## Results for crystals that contain germanium: volumes per atom

The table below lists the volumes per atom of 10 crystals that contain germanium, which I calculated with revTPSS in VASP 6.6.1. Unlike the other values, the mean atomic mass follows from the chemical formula and not from the calculations.

```
crystal	structure	volume per atom (Å³)	mean atomic mass (u)
Ge3As4	P-43m	23.18	73.9
Ge3N4	Fd-3m	10.25	39.1
LiAlGe	half-Heusler	17.76	35.5
Ge2SnPb	R3m	30.57	117.8
Si3Ge	R-3m	22.05	39.2
ZrHfTi2Si4Ge4	C222	15.72	64.0
Co2Ni6Si3Ge	P3m1	10.64	52.2
GeO2	I4_1/amd	10.84	34.9
Ge3SnO8	C222	11.58	38.7
GeTe	R3m	26.78	100.1
```

Of the crystals in the table, Ge2SnPb has the largest volume per atom (30.57 Å³) and Ge3N4 the smallest (10.25 Å³). Where the mean atomic mass is higher, the volume per atom is mostly larger as well. Not every pair fits. For Co2Ni6Si3Ge and LiAlGe the mean atomic mass is 52.2 u and 35.5 u, the volume per atom 10.64 Å³ and 17.76 Å³, so Co2Ni6Si3Ge has the smaller volume per atom in spite of its higher mean atomic mass.